Summary of distance to the site's neighbours and change in volume per atom for point defects in crystals that contain silicon

Calculated values of distance to the site's neighbours and change in volume per atom are given below for 8 point defects in crystals that contain silicon. All calculations used PBE and were run in GPAW 26.7.0.

| crystal | crystal structure | defect | mean distance to neighbours (Å) | change in volume (%) |
|---|---|---|---|---|
| Si3Ge2 | C2/m | 5.56% B | 2.10 | -3.10 |
| Si3Ge4Sn | Amm2 | 6.25% Bi, −2.4% biaxial strain in the (010) plane | 2.72 | 2.18 |
| ZrNbSi2 | Pmc2_1 | 25% Sc | 2.72 | -0.23 |
| Si3Ge4Pb | Pm | 8.33% Bi | 2.80 | 3.30 |
| Si2Ge3Sn | P3m1 | 16.7% P | 2.46 | -1.45 |
| TiSi2 | Fddd | 25% Hf | 2.76 | 3.88 |
| SiGe2Sn3 | P3m1 | 25% P | 2.63 | -0.05 |
| MoSi2 | P6_222 | 11.1% V | 2.60 | -0.57 |

The largest change in volume per atom belongs to TiSi2 with 25% Hf (3.88 %) and the smallest to Si3Ge2 with 5.56% B (-3.10 %). A larger distance to the site's neighbours tends to go with a larger change in volume per atom, although not in every case. This does not hold for every pair. ZrNbSi2 with 25% Sc has the larger distance to the site's neighbours (2.72 Å against 2.63 Å for SiGe2Sn3 with 25% P), yet its change in volume per atom is smaller: -0.23 % against -0.05 %.